This table lists the volume per atom and net spin moment per atom of 10 crystals of space group Cmmm, calculated with PBE+U in VASP. Unlike the other columns, the mean atomic mass is obtained from the formula alone.

| crystal | mean atomic mass (u) | volume per atom (Å³) | net moment per atom (μB) |
|---|---|---|---|
| CrWO4 | 50 | 11.3 | 0.7 |
| Eu2In16Ni7 | 102 | 21.1 | 0.6 |
| Gd2In14Tl2Ru7 | 122 | 22.2 | 0.6 |
| K2MgFeF6 | 27 | 14.0 | 0.4 |
| Ba4TiCr3O12 | 47 | 12.7 | 0.3 |
| NaCr2Cu3F12 | 30 | 12.8 | 0.2 |
| Ba2La2Ni4O11 | 51 | 12.8 | 0.2 |
| Sr4VOsO8 | 51 | 14.0 | 0.1 |
| LiNi2Cu3F12 | 30 | 11.5 | 0.1 |
| Ba2Mn2CuO5 | 53 | 16.6 | 0.0 |

CrWO4 shows the largest net spin moment per atom in the set, 0.7 μB, while Ba2Mn2CuO5 shows the smallest, 0.0 μB. Within the present data, the net spin moment per atom gives little indication of the mean atomic mass.